Results on band gap and mean nearest-neighbour distance for crystals that contain sulfur

Listed here are 8 crystals that contain sulfur with their band gap and mean nearest-neighbour distance, each obtained from an HSE06 calculation in the unnamed code.

```
crystal	structure	band gap (eV)	mean nearest-neighbour distance (Å)
MgCdS2	P-3m1	2.5	2.6629
AgAsSeS	R3m	0.6	2.6564
Mg5CdS6	C2/m	3.1	2.5881
AgSbS	Pnma	0.9	2.4659
ZnS	wurtzite	3.3	2.3489
Ag3AsS4	Pmn2_1	1.7	2.3213
Cu2HgSiS4	I-42m	1.7	2.2426
GaAg2BSeS3	P1	2.5	2.1517
```

Ranked by mean nearest-neighbour distance, MgCdS2 stands at the top with 2.6629 Å and GaAg2BSeS3 at the bottom with 2.1517 Å. No clear connection between band gap and mean nearest-neighbour distance appears in these results.